# Calculated surface energy, work function, density of states near the Fermi level and mean nearest-neighbour distance of films with (001) faces

Below, the surface energy, work function, density of states near the Fermi level and mean nearest-neighbour distance are listed for 11 films with (001) faces. These values were obtained from calculations with PBEsol in CP2K 2026.2.

\begin{tabular}{lrrrrrr}
\hline
crystal & crystal structure & film & surface energy (J/m²) & work function (eV) & DOS within 0.2 eV of the Fermi level (states/eV per atom) & mean nearest-neighbour distance (Å) \\
\hline
NiB(001) & Cmcm & 8.9 Å & 2.86 & 5.222 & 0.29 & 1.93 \\
TiIrSi2(001) & P2\_1/m & 18.1 Å & 2.12 & 5.011 & 0.55 & 2.41 \\
TaNi2(001) & I4/mmm & 3.9 Å & 2.84 & 4.849 & 1.26 & 2.58 \\
TaSi2(001) & Fddd & 6.5 Å & 2.52 & 4.483 & 0.85 & 2.59 \\
CoWP(001) & Pnma & 13.4 Å & 2.90 & 4.434 & 0.67 & 2.24 \\
Ta2NbC3(001) & Immm & 19.0 Å & 3.83 & 4.355 & 0.37 & 2.18 \\
NiGe(001) & Pnma & 5.7 Å & 1.55 & 4.156 & 0.58 & 2.35 \\
PdGe(001) & Pnma & 6.3 Å & 1.38 & 4.146 & 0.51 & 2.49 \\
YNi(001) & Pnma & 11.0 Å & 1.46 & 3.155 & 0.65 & 2.58 \\
HfN(001) & rock salt & 6.7 Å & 1.79 & 2.232 & 0.31 & 2.18 \\
LaNiBN(001) & P4/nmm & 14.9 Å & 1.00 & 2.230 & 0.49 & 1.90 \\
\hline
\end{tabular}

The highest surface energy in the table is found for Ta2NbC3(001) (3.83 J/m²), and the lowest for LaNiBN(001) (1.00 J/m²). Where the work function is larger, the surface energy is mostly higher too.

An exception is seen with TiIrSi2(001) and Ta2NbC3(001): TiIrSi2(001) has the larger work function (5.011 eV against 4.355 eV), yet its surface energy (2.12 J/m²) is lower than that of Ta2NbC3(001) (3.83 J/m²). A mean surface energy of 3.06 J/m² is found for the 3 crystals that contain tantalum, compared with 1.88 J/m² for the rest.